Gap between filled and empty levels and defect formation energy of point defects in crystals that contain germanium

The table below lists gap between filled and empty levels and defect formation energy for 10 point defects in crystals that contain germanium. All values were calculated with PBE in VASP.

```
crystal     crystal structure                                                       defect  gap between filled and empty levels (eV)  defect formation energy (eV)
Si5Ge2                    R3m                   Ge vacancy (site 3 of 4), cell of 41 atoms                                     0.000                         3.206
Co4Si3Ge                   R3                          Co-on-Ge antisite, cell of 32 atoms                                     0.000                         1.023
Si6Ge5Sn                 P3m1                            Ge interstitial, cell of 37 atoms                                     0.000                         2.433
Si2Ge4SnPb                I-4                                 Pb vacancy, cell of 31 atoms                                     0.000                         1.967
Si9Ge5                     C2                   Ge vacancy (site 1 of 3), cell of 27 atoms                                     0.000                         3.623
Ge                    diamond                            Ge interstitial, cell of 33 atoms                                     0.000                         3.340
Si5Ge2Sn                  R3m                          Ge-on-Sn antisite, cell of 32 atoms                                     0.095                        -0.456
GeSeS                       –                    S-on-Se antisite, sheet, cell of 36 atoms                                     0.166                        -0.187
Si7Ge                   P-43m  Ge-on-Si antisite (next to 1 Ge and 3 Si), cell of 32 atoms                                     0.416                        -0.027
Si2GeN4                P2_1/m                          Si-on-Ge antisite, cell of 28 atoms                                     3.541                        -2.445
```

The defect formation energy ranges from -2.445 eV for the Si-on-Ge antisite in Si2GeN4 to 3.623 eV for the Ge vacancy in Si9Ge5. Crystals with a higher defect formation energy tend to have a smaller gap between filled and empty levels. The Ge-on-Si antisite in Si7Ge and the Ge-on-Sn antisite in Si5Ge2Sn go against this trend: the Ge-on-Si antisite in Si7Ge has the higher defect formation energy of the two (-0.027 eV against -0.456 eV), yet its gap between filled and empty levels is larger (0.416 eV against 0.095 eV). We consider neutral defects only, and their energies assume atoms are exchanged with the pure elements.